Listed here are 12 crystals of three elements with their elastic constant C11, Debye temperature, Young's modulus and bulk modulus. I obtained every value from PET-OMAD-S calculations run in UPET.

| crystal | structure | C11 (GPa) | elastic Debye temperature (K) | Young's modulus (GPa) | bulk modulus (GPa) |
|---|---|---|---|---|---|
| TaW6Mo | R-3m | 421 | 326.08 | 289 | 275.7 |
| HfTiN2 | P4/nmm | 468 | 580.52 | 372 | 247.4 |
| ReMoO6 | P6/mmm | 372 | 608.53 | 271 | 177.3 |
| ZrPtSi | half-Heusler | 218 | 315.99 | 156 | 154.4 |
| TiTaNb2 | Heusler | 170 | 181.31 | 55 | 139.4 |
| NaScO2 | R-3m | 268 | 655.52 | 177 | 104.7 |
| Hf2CdAg | P4mm | 151 | 232.57 | 113 | 97.3 |
| Be4CdS5 | R3m | 136 | 493.86 | 114 | 81.3 |
| Cd4HgS5 | I-4m2 | 87 | 198.98 | 45 | 59.9 |
| SrNiF6 | R-3m | 78 | 341.75 | 65 | 59.5 |
| Al2CdTe4 | P-42m | 49 | 182.89 | 40 | 31.6 |
| CsPbCl3 | cubic perovskite | 59 | 156.22 | 26 | 25.3 |

I find the largest value of Debye temperature for NaScO2, 655.52 K, and the smallest for CsPbCl3, 156.22 K. Where the Debye temperature is higher, the Young's modulus tends to be higher too. NaScO2 and TaW6Mo go against this: NaScO2 has the higher Debye temperature of the two (655.52 K against 326.08 K), yet its Young's modulus is lower (177 GPa against 289 GPa).